# Table of density and mean nearest-neighbour distance: crystals that contain platinum

Below are density and mean nearest-neighbour distance of 9 crystals that contain platinum, all computed with PBEsol in VASP 6.6.1.

\begin{tabular}{lrrr}
\hline
crystal & structure & density (g/cm³) & mean nearest-neighbour distance (Å) \\
\hline
CdPt3 & Cu3Au type & 18.36 & 2.82 \\
MnFePdPt & Pmm2 & 12.45 & 2.66 \\
CoNi2Pt & R-3m & 12.97 & 2.47 \\
Pt2MoSi3 & Pmc2\_1 & 10.86 & 2.43 \\
PdPt3Si4 & Pmc2\_1 & 11.27 & 2.42 \\
HfNiPt2Si4 & Pm & 10.16 & 2.40 \\
NiPdPt6Si8 & Cm & 11.18 & 2.39 \\
NiPtSi & Amm2 & 12.14 & 2.33 \\
Rb4PdPtC4 & P-3m1 & 4.46 & 2.15 \\
\hline
\end{tabular}

The highest density belongs to CdPt3 (18.36 g/cm³), the lowest to Rb4PdPtC4 (4.46 g/cm³). As density rises, mean nearest-neighbour distance mostly rises too. NiPtSi and Pt2MoSi3 break the pattern. The density of NiPtSi is higher (12.14 g/cm³ against 10.86 g/cm³), but its mean nearest-neighbour distance is smaller (2.33 Å against 2.43 Å). Averaged over the 4 crystals that contain palladium, the density is 9.84 g/cm³. Over the remaining crystals it is 12.90 g/cm³.